## Zirconium-doped crystals that contain oxygen: calculated change in volume per atom and distance to the site's neighbours

The following table summarises change in volume per atom and distance to the site's neighbours for 12 zirconium-doped crystals that contain oxygen. The values were computed in VASP 6.6.1 at the PBEsol level.

| crystal | crystal structure | defect | change in volume (%) | mean distance to neighbours (Å) |
|---|---|---|---|---|
| YTaO4 | C2/c | Zr-doped, cell of 24 atoms | -2.40 | 2.2382 |
| Nb2O5 | C2/m | Zr-doped, cell of 28 atoms | 1.18 | 2.0811 |
| HfNbO4 | P-4m2 | Zr-doped, cell of 24 atoms | 0.35 | 2.0849 |
| Ba4Nb2O9 | P6_3/m | Zr-doped, cell of 30 atoms | 1.35 | 1.9936 |
| HfSn3O8 | Pmmm | Zr-doped, cell of 24 atoms | 0.62 | 2.0936 |
| Sr2HfTiO6 | I4/m | Zr-doped, cell of 40 atoms | 0.30 | 2.0741 |
| In2O3 | R-3c | Zr-doped, cell of 30 atoms | 1.16 | 2.1263 |
| SnSO | P2_13 | Zr-doped, cell of 24 atoms | -0.10 | 2.0704 |
| BiFeO3 | R3c | Zr-doped, cell of 30 atoms | -0.96 | 2.1331 |
| BaSr2Ti3O9 | P-3m1 | Zr-doped, cell of 30 atoms | 2.93 | 2.0609 |
| NaNO2 | Imm2 | Zr-doped, cell of 32 atoms | -4.77 | 2.2007 |
| TiNbO4 | Pmma | Zr-doped, cell of 24 atoms | 3.09 | 2.0230 |

At the ends of the range of the change in volume per atom stand Zr-doped TiNbO4 (3.09 %) and Zr-doped NaNO2 (-4.77 %). The change in volume per atom and the distance to the site's neighbours tend to move in opposite directions, a larger change in volume per atom usually being accompanied by a smaller distance to the site's neighbours. One departure from this is found for Zr-doped In2O3 compared with Zr-doped SnSO. The change in volume per atom is larger for Zr-doped In2O3 (1.16 % against -0.10 %), but the distance to the site's neighbours is larger (2.1263 Å against 2.0704 Å). Among the 3 crystals that contain titanium, the change in volume per atom averages 2.11 %, against -0.40 % among the others.